The table below lists the lattice parameter a and bulk modulus of 12 crystals of space group P31m that contain antimony, all calculated with PBEsol in VASP.

| crystal | a (Å) | bulk modulus (GPa) |
|---|---|---|
| Al2GaIn3Sb6 | 7.7273 | 47 |
| AlGa2In3Sb6 | 7.7190 | 46 |
| AlGa3In2Sb6 | 7.6337 | 48 |
| Al6Sb5As | 7.4304 | 56 |
| Al6Sb3As2P | 7.1858 | 62 |
| Al6Sb3AsP2 | 7.1386 | 64 |
| Al6Sb2As3P | 7.0890 | 67 |
| Al3Ga3Sb2As3P | 7.0599 | 67 |
| Al6SbAs3P2 | 6.9478 | 73 |
| Al3Ga3SbAs3P2 | 6.9223 | 72 |
| B6Sb5P | 6.2316 | 115 |
| B6SbP5 | 5.6466 | 157 |

As a rule of thumb, a higher bulk modulus goes with a smaller lattice parameter a in this table, with some exceptions. Al2GaIn3Sb6 and AlGa2In3Sb6 go against the tendency. Although the bulk modulus of Al2GaIn3Sb6 is higher (47 GPa versus 46 GPa), its lattice parameter a is larger than that of AlGa2In3Sb6 (7.7273 Å versus 7.7190 Å).